**Point defects in crystals that contain germanium: density of states near the Fermi level, distance to the site's neighbours, change in volume per atom and substitution energy**

Using the unnamed code with r2SCAN, we calculated the density of states near the Fermi level, distance to the site's neighbours, change in volume per atom and substitution energy for 10 point defects in crystals that contain germanium. The table shows what came out.

| crystal | crystal structure | defect | DOS within 0.4 eV of the Fermi level (states/eV per atom) | mean distance to neighbours (Å) | change in volume (%) | substitution energy (eV) |
|---|---|---|---|---|---|---|
| Si4GeC3 | Pm | B-doped, cell of 32 atoms | 0.1 | 1.855 | −2.3 | 1.2 |
| Si3GeC2 | I-4m2 | N-doped, cell of 30 atoms | 0.2 | 1.945 | −1.3 | 0.2 |
| V3GeN | Cmcm | C-doped, cell of 30 atoms | 0.7 | 2.011 | 0.2 | 1.2 |
| Si9GeC2 | Cm | In-doped, cell of 24 atoms | 0.2 | 2.175 | 2.2 | 1.5 |
| Si3GeSn2C4 | P3m1 | P-doped, cell of 40 atoms | 0.1 | 2.437 | 2.8 | −0.5 |
| Si2GeSn | P-6m2 | Pb-doped, cell of 32 atoms | 0.1 | 2.629 | 0.5 | 0.6 |
| Hf4Co7Ge6 | Im-3m | Zr-doped, cell of 34 atoms | 0.5 | 2.787 | 0.2 | −0.1 |
| ZrTiSi2Ge2 | C2 | Cu-doped, cell of 36 atoms | 0.4 | 2.929 | 0.3 | 1.2 |
| YGe3 | Cmcm | Hf-doped, cell of 32 atoms | 0.3 | 2.952 | −2.0 | 1.0 |
| Y3Ge5 | P-62c | Lu-doped, cell of 32 atoms | 0.3 | 3.086 | −0.5 | 0.4 |

We see no clear link between the density of states near the Fermi level and the change in volume per atom among these crystals. The largest change in volume per atom belongs to P-doped Si3GeSn2C4 (2.8 %). The smallest change in volume per atom belongs to B-doped Si4GeC3 (−2.3 %). Throughout, the defects carry no charge, and the atoms added or removed are exchanged with the pure elements.